## Calculated density and volume per atom of crystals that contain hydrogen

Table 1 gives calculated values of density and volume per atom for 11 crystals that contain hydrogen. The calculations used PBEsol and were run in VASP. Mean atomic masses are fixed by the composition. They do not depend on the calculations.

```
crystal  structure  density (g/cm³)  mean atomic mass (u)  volume per atom (Å³)
BeH2           P-1              1.0                     4                   5.8
ScAlH6        R-3m              2.2                    10                   7.2
HfH3      P6_3/mmc             10.0                    45                   7.6
Be16H           Pm              1.8                     9                   7.7
NbH         I4/mmm              7.9                    47                   9.8
Sr2OsH6      Fm-3m              5.7                    41                  12.0
LuH      rock salt             11.2                    88                  13.1
GeSnH6          P1              3.1                    25                  13.1
BaH2          Pnma              4.3                    46                  17.9
CsH      NiAs type              3.6                    67                  30.8
CsH         P6_3mc              2.8                    67                  39.7
```

The data show a tendency for the mean atomic mass and the volume per atom to move together. A crystal with a higher mean atomic mass mostly has a larger volume per atom. A counterexample is found in NbH and GeSnH6. With 47 u against 25 u, NbH has the higher mean atomic mass. With 9.8 Å³ against 13.1 Å³, its volume per atom is still smaller than that of GeSnH6. CsH (P6_3mc) shows the largest volume per atom in the table, with 39.7 Å³. BeH2 lies at the other end, with 5.8 Å³.